### Densities of states near the Fermi level across crystals that contain germanium

Below are calculated densities of states near the Fermi level for 16 crystals that contain germanium. Method: r2SCAN, program: VASP 6.6.1. These runs start from structures that PBE had already relaxed. The mean atomic mass is simply taken from each formula and isn't part of the calculated results.

| crystal | DOS within 0.2 eV of the Fermi level (states/eV per atom) | mean atomic mass (u) |
|---|---|---|
| SiGe3Sn4 (P3m1) | 0.02 | 90.10 |
| AgGe2BiP4 (I-4) | 0.10 | 73.25 |
| GeSn2C (P-4m2) | 0.13 | 80.52 |
| GePb (zinc blende) | 0.16 | 139.91 |
| LiBe2SiGe (P4/nmm) | 0.20 | 25.14 |
| Pt4SiGe (C2/m) | 0.24 | 146.84 |
| Pt2SiGe (P2_1/m) | 0.24 | 122.72 |
| Ga2Ge2Te5 (Cm) | 0.27 | 102.52 |
| Pd4Si3Ge (R3) | 0.28 | 72.82 |
| ScTaGe4 (F222) | 0.32 | 86.07 |
| TiTaSiGe (Pmmn) | 0.42 | 82.38 |
| TiVWGe6 (P2) | 0.44 | 79.83 |
| NbGe2Pb2C (P3m1) | 0.48 | 110.76 |
| TaGeSnC (P3m1) | 0.48 | 96.08 |
| Cr3Ge (Pm-3n) | 0.75 | 57.15 |
| NdSiGe (Imma) | 0.90 | 81.65 |

The highest density of states near the Fermi level belongs to NdSiGe (0.90 states/eV per atom), the lowest to SiGe3Sn4 (0.02 states/eV per atom). There is no clear trend linking mean atomic mass to density of states near the Fermi level among these crystals.